I calculated the mean nearest-neighbour distance, work function and density of states near the Fermi level of 9 films that contain vanadium with PBEsol in CP2K 2026.2, and the results are in the table below.

```
crystal       crystal structure                     film  mean nearest-neighbour distance (Å)  work function (eV)  DOS within 0.2 eV of the Fermi level (states/eV per atom)
V2WB3(001)                    –    9 Å, W at the surface                                 1.99                4.50                                                      0.540
V2NiB3(001)                   –   9 Å, Ni at the surface                                 1.94                5.42                                                      0.550
NbVCO(11-20)                R3m                    6.1 Å                                 1.98                3.77                                                      0.605
VRuO4(010)                 Cmmm                    6.6 Å                                 1.84                6.33                                                      0.708
VP(10-10)             NiAs type                    8.0 Å                                 2.33                5.02                                                      0.908
VSn2(010)                  Fddd                    7.1 Å                                 2.68                4.25                                                      0.934
V3Mn2(110)                    –  11 Å, Mn at the surface                                 2.34                3.70                                                      0.941
TaVRu2(110)              P4/mmm                    6.2 Å                                 2.57                4.87                                                      1.058
TaV4(110)                     –    8 Å, V at the surface                                 2.39                4.32                                                      1.429
```

Looking down the columns, the crystals with the larger mean nearest-neighbour distance usually also have the higher density of states near the Fermi level. Compare V2WB3(001) and VRuO4(010): the mean nearest-neighbour distance is larger for V2WB3(001) (1.99 Å, against 1.84 Å), but the density of states near the Fermi level is lower (0.540 states/eV per atom, against 0.708 states/eV per atom). VSn2(010) and TaV4(110) go against the tendency as well: VSn2(010) has the larger mean nearest-neighbour distance (2.68 Å against 2.39 Å), yet its density of states near the Fermi level of 0.934 states/eV per atom is lower than the 1.429 states/eV per atom of TaV4(110). The mean nearest-neighbour distance ranges from 1.84 Å for VRuO4(010) to 2.68 Å for VSn2(010).